**Table of formation energy, net spin moment per atom and elastic constant C11 for crystals that contain manganese**

The following table gives calculated values for 14 crystals that contain manganese: the formation energy, net spin moment per atom and elastic constant C11, obtained with PBE in VASP 6.6.1.

```
crystal                formation energy (eV/atom)  net moment per atom (μB)  C11 (GPa)
MnRu (CsCl type)                            0.022                     1.545      293.7
MnAgSi (half-Heusler)                       0.372                     1.335       85.9
TiMnCo2 (Heusler)                          -0.298                     1.235      241.0
Mn3GaC (Pm-3m)                             -0.162                     0.817      431.5
Mn3AlC (Pm-3m)                             -0.242                     0.782      443.4
Mg2MnIn (Heusler)                           0.149                     0.964       48.8
MnAlNiPd (P4mm)                            -0.449                     1.062      162.4
Mn4P (Pm-3m)                                0.376                     2.600      183.1
MnCdS2 (P-3m1)                             -0.467                     1.250      109.8
MnNi2Sn (Heusler)                          -0.178                     1.020      155.9
TiVMnCo (P4mm)                             -0.296                     0.221      344.3
MnFe (CsCl type)                            0.092                     1.562      287.5
MnCo (CsCl type)                           -0.035                     2.019      295.4
MnNi2Sb (Heusler)                          -0.127                     0.990      137.6
```

Comparing the elastic constant C11 with the formation energy, no clear pattern appears in these data. No crystal in the table has an elastic constant C11 above that of Mn3AlC, which is 443.4 GPa, and none has one below that of Mg2MnIn, which is 48.8 GPa.